## Densities of states near the Fermi level of crystals of space group C2/m

The densities of states near the Fermi level tabulated here were calculated for 15 crystals of space group C2/m. The calculations used PBEsol and were run in SIESTA 5.4.2. Prior to these calculations, all structures had been relaxed using r2SCAN. Unlike the other columns, the mean atomic mass is taken from the formula rather than from the calculations.

```
crystal,DOS within 0.2 eV of the Fermi level (states/eV per atom),mean atomic mass (u)
Zr2CoSi2,0.72,59.51
Ta2Nb3As5,0.60,101.52
Cu3BiTe4,0.41,113.75
SrLaGa8,0.30,78.43
AlCuAg,0.24,66.13
W3Mo2,0.52,148.68
Cr2Al2C3,0.50,27.71
TaNbC2,0.35,74.47
In2Ni3Bi2,0.51,117.67
Al6CuRu2,0.21,47.51
TaAsP,0.10,95.62
WMo3N4,0.44,65.96
Zr5CN4,0.30,52.42
Ag3BiTe4,0.38,130.37
Au3BiTe4,0.33,163.79
```

No clear relationship between the mean atomic mass and the density of states near the Fermi level emerges from this table. At 0.72 states/eV per atom, the density of states near the Fermi level of Zr2CoSi2 exceeds that of every other entry, and at 0.10 states/eV per atom, the density of states near the Fermi level of TaAsP is below all the rest.